**Table of maximum gap near the Fermi level and maximum atomic spin moment for point defects in crystals that contain barium**

This page collects the maximum gap near the Fermi level and maximum atomic spin moment of 7 point defects in crystals that contain barium, as calculated with WC in SIESTA. Structures were not relaxed in these runs but taken from a prior relaxation with PBEsol.

<table>
<tr><th>crystal</th><th>crystal structure</th><th>defect</th><th>max. gap near the Fermi level (eV)</th><th>max. spin moment of an atom (μB)</th></tr>
<tr><td>Ba2TiMnO6</td><td>Fm-3m</td><td>Na-doped, cell of 40 atoms</td><td>0.860</td><td>2.3</td></tr>
<tr><td>BaSrTi2O6</td><td>R3m</td><td>Ti vacancy (site 2 of 2), cell of 29 atoms</td><td>0.996</td><td>0.8</td></tr>
<tr><td>BaCl2</td><td>Pnma</td><td>12.5% Te</td><td>3.083</td><td>0.8</td></tr>
<tr><td>Ba2HfTiO6</td><td>Pmm2</td><td>16.7% N</td><td>1.034</td><td>0.6</td></tr>
<tr><td>Ba2TiSnO6</td><td>Amm2</td><td>Sn vacancy, cell of 39 atoms</td><td>2.489</td><td>0.3</td></tr>
<tr><td>Ba2CuBrO2</td><td>R-3m</td><td>Ba vacancy, cell of 23 atoms</td><td>2.598</td><td>0.3</td></tr>
<tr><td>Ba2LaTaO6</td><td>R-3</td><td>Hf-doped, cell of 40 atoms</td><td>3.587</td><td>0.1</td></tr>
</table>

- The maximum gap near the Fermi level ranges from 0.860 eV for Na-doped Ba2TiMnO6 up to 3.587 eV for Hf-doped Ba2LaTaO6.
- On the whole, crystals with a larger maximum atomic spin moment have a smaller maximum gap near the Fermi level, though the trend is not strict.
- Comparing BaCl2 with 12.5% Te and the Sn vacancy in Ba2TiSnO6 shows an exception. The maximum atomic spin moment is larger for BaCl2 with 12.5% Te (0.8 μB) than for the Sn vacancy in Ba2TiSnO6 (0.3 μB). The maximum gap near the Fermi level, however, is larger for BaCl2 with 12.5% Te (3.083 eV) than for the Sn vacancy in Ba2TiSnO6 (2.489 eV).
- The mean maximum gap near the Fermi level is 1.345 eV for the 4 crystals that contain titanium and 3.089 eV for all the others.